Given: the Poisson's ratio, band gap and Debye temperature of 12 crystals of space group P-43m, as calculated with PBE in CP2K 2026.2. The mean atomic mass needs no calculation of the crystal. The formula gives it.

```
crystal,mean atomic mass (u),Poisson's ratio,band gap (eV),elastic Debye temperature (K)
SrLi3ScTe4,74,0.4040,1.87,138
Al3InP4,40,0.2590,1.85,449
SrLi3AlTe4,72,0.3652,1.19,168
AlIn3P4,62,0.2702,1.01,331
SrLi3InTe4,82,0.3752,0.76,145
Al4P3N,27,0.2527,0.59,607
SrLi3GaTe4,77,0.3599,0.49,162
GaB3P4,28,0.1858,0.46,756
Mg4SnN4,30,0.2605,0.28,545
Ge5C3,50,0.1831,0.00,548
SiGe7,67,0.1970,0.00,362
TaSi3Ge4,69,0.3381,0.00,266
```

As a tendency, the mean atomic mass is lower where the Debye temperature is higher. The tendency does not hold for SrLi3InTe4 against SrLi3ScTe4. With a Debye temperature of 145 K against 138 K, SrLi3InTe4 still has a mean atomic mass of 82 u, which is higher than the 74 u of SrLi3ScTe4. Such calculations leave open whether every crystal here can be made. Some exist only on paper.